Notes on crystals with the cubic perovskite structure: density and mean nearest-neighbour distance

The table below covers 13 crystals with the cubic perovskite structure. Its columns give the density and mean nearest-neighbour distance. None of these values was measured. They come from MACE-MPA-0 calculations in MACE 0.3.16. Mean atomic mass comes straight from the chemical formula, not from the calculations.

| crystal | density (g/cm³) | mean atomic mass (u) | mean nearest-neighbour distance (Å) |
|---|---|---|---|
| MgNiH3 | 3.846 | 17.2 | 1.81 |
| MgTiO3 | 3.504 | 24.0 | 2.08 |
| KMgF3 | 3.006 | 24.1 | 2.19 |
| KNiF3 | 3.813 | 31.0 | 2.20 |
| CaSnO3 | 5.102 | 41.4 | 2.20 |
| LaAlO3 | 6.399 | 42.8 | 2.07 |
| AgNbO3 | 6.304 | 49.8 | 2.18 |
| CsInCl3 | 3.564 | 70.8 | 2.97 |
| BaReO3 | 9.151 | 74.3 | 2.20 |
| CsTlCl3 | 4.183 | 88.7 | 3.03 |
| KCdI3 | 4.108 | 106.4 | 3.24 |
| CsGeI3 | 4.450 | 117.2 | 3.26 |
| CsTlI3 | 4.730 | 143.6 | 3.42 |

Crystals with a higher mean atomic mass tend to have a larger mean nearest-neighbour distance as well. Take LaAlO3 and KMgF3. The mean atomic mass of LaAlO3 is higher, 42.8 u against 24.1 u. But its mean nearest-neighbour distance is smaller, 2.07 Å against 2.19 Å. Of all crystals here, CsTlI3 has the largest mean nearest-neighbour distance: 3.42 Å. MgNiH3 has the smallest mean nearest-neighbour distance: 1.81 Å.